Below are 10 crystals of space group P4/mmm. Their mean nearest-neighbour distance and net spin moment per atom come from PBEsol calculations run in Quantum ESPRESSO 7.5.

```
crystal     mean nearest-neighbour distance (Å)  net moment per atom (μB)
Sc2V2CoCu                                  2.64                     0.111
La2VCuO6                                   2.04                     0.078
MnNi6Pt                                    2.49                     0.870
Ca3FeCu2O6                                 2.04                     0.267
Co3PdPt2                                   2.62                     1.136
Ba2TaFeO6                                  2.14                     0.410
Mn2ZnNi                                    2.50                     1.801
AuRh                                       2.78                     0.132
BaRu3Pb2O9                                 2.13                     0.307
FeCo2Ni                                    2.44                     1.605
```

The mean nearest-neighbour distance is almost equal for Sc2V2CoCu (2.64 Å) and Co3PdPt2 (2.62 Å), but the net spin moment per atom is 0.111 μB for the first and 1.136 μB for the second. Knowing the mean nearest-neighbour distance of a crystal in this set says little about its net spin moment per atom.